**Crystals of two elements, with calculated density and mean nearest-neighbour distance**

Using VASP 6.6.1 and r2SCAN, the density and mean nearest-neighbour distance were calculated for 7 crystals of two elements. The results are tabulated below. Unlike the other columns, the mean atomic mass is obtained from the formula rather than from the calculations.

\begin{tabular}{lrrrr}
\hline
crystal & structure & density (g/cm³) & mean nearest-neighbour distance (Å) & mean atomic mass (u) \\
\hline
Nb2O5 & C2/c & 5.225 & 1.859 & 38 \\
Ge11Sn & P3m1 & 5.322 & 2.470 & 76 \\
NbW3 & R-3m & 16.360 & 2.764 & 161 \\
Zr2Zn & I4/mmm & 6.716 & 2.922 & 83 \\
PtP2 & Pa-3 & 9.111 & 2.252 & 86 \\
Ag5Hg4 & I4/mmm & 12.647 & 2.929 & 149 \\
Si7C & P3m1 & 2.461 & 2.183 & 26 \\
\hline
\end{tabular}

The largest mean nearest-neighbour distance in the table belongs to Ag5Hg4 (2.929 Å), and the smallest to Nb2O5 (1.859 Å). Taken as a whole, the entries with a higher density also show a larger mean nearest-neighbour distance in most cases.

One departure concerns Nb2O5 and Si7C. The density is 5.225 g/cm³ for Nb2O5 and 2.461 g/cm³ for Si7C, while the mean nearest-neighbour distance is 1.859 Å and 2.183 Å respectively, so the mean nearest-neighbour distance of Nb2O5 is smaller despite the higher density. For Nb2O5 the density is 5.225 g/cm³ and the mean nearest-neighbour distance 1.859 Å. For Ge11Sn the values are 5.322 g/cm³ and 2.470 Å, so only the mean nearest-neighbour distance differs appreciably.